### Films with (110) faces: work function and density of states near the Fermi level

We compute the work function and density of states near the Fermi level of 13 films with (110) faces with r2SCAN+rVV10, using VASP 6.6.1, and collect the results in the table. The crystal structures stem from an earlier r2SCAN relaxation.

| crystal | crystal structure | film | work function (eV) | DOS within 0.2 eV of the Fermi level (states/eV per atom) |
|---|---|---|---|---|
| NiRu(110) | P4/mmm | 5.4 Å | 4.9 | 1.503 |
| FeSi(110) | CsCl type | 5.8 Å | 5.0 | 0.646 |
| LiRh2As(110) | Heusler | 4.1 Å | 4.2 | 0.644 |
| Mg4Ni3(110) | C2/m | 11.4 Å | 3.7 | 0.625 |
| TiAlRu2(110) | P4/mmm | 8.5 Å | 4.7 | 0.594 |
| TiVCN(110) | P4/mmm | 8.3 Å | 3.7 | 0.591 |
| Ti2VN3(110) | I4/mmm | 8.3 Å | 3.1 | 0.490 |
| SnAs(110) | rock salt | 16.2 Å | 4.7 | 0.382 |
| PtSn4(110) | Ccce | 11.2 Å | 4.3 | 0.379 |
| NiPdSi2(110) | Pmm2 | 6.8 Å | 4.9 | 0.308 |
| ScH2(110) | fluorite | 10.0 Å | 2.1 | 0.242 |
| HfTiCN(110) | P4/mmm | 8.8 Å | 3.1 | 0.218 |
| CdO(110) | rock salt | 6.6 Å | 5.1 | 0.150 |

In this table, the density of states near the Fermi level and the work function show no clear relation.